The table below gives calculated Fermi velocities for 10 crystals of three elements, obtained with r2SCAN+rVV10 as implemented in VASP 6.6.1. Before these calculations, all geometries had been optimised using rev-vdW-DF2. Mean atomic masses are included for reference and are derived from the formulae, not from the calculations.

| crystal | mean atomic mass (u) | mean Fermi velocity (×10⁵ m/s) |
|---|---|---|
| HgPbS2 (Amm2) | 118.0 | 3.8 |
| GaAgTe2 (R3m) | 108.2 | 6.5 |
| Fe2AsI (R3m) | 78.4 | 2.3 |
| VGe2As (R3m) | 67.8 | 3.0 |
| CdCuO2 (P4/mmm) | 52.0 | 6.4 |
| CdFeO2 (P4/mmm) | 50.1 | 3.6 |
| BaSiN2 (P-6m2) | 48.4 | 6.2 |
| SiGe2C (P-6m2) | 46.3 | 4.1 |
| SrSiN2 (P-6m2) | 35.9 | 5.0 |
| CaSiN2 (P-6m2) | 24.0 | 3.2 |

Of the crystals listed, Fe2AsI has the lowest Fermi velocity (2.3 ×10⁵ m/s) and GaAgTe2 the highest (6.5 ×10⁵ m/s). No consistent link between mean atomic mass and Fermi velocity is apparent in these data. Moving down the group in the series CaSiN2 3.2 ×10⁵ m/s, SrSiN2 5.0 ×10⁵ m/s, BaSiN2 6.2 ×10⁵ m/s, the Fermi velocity goes up with each step.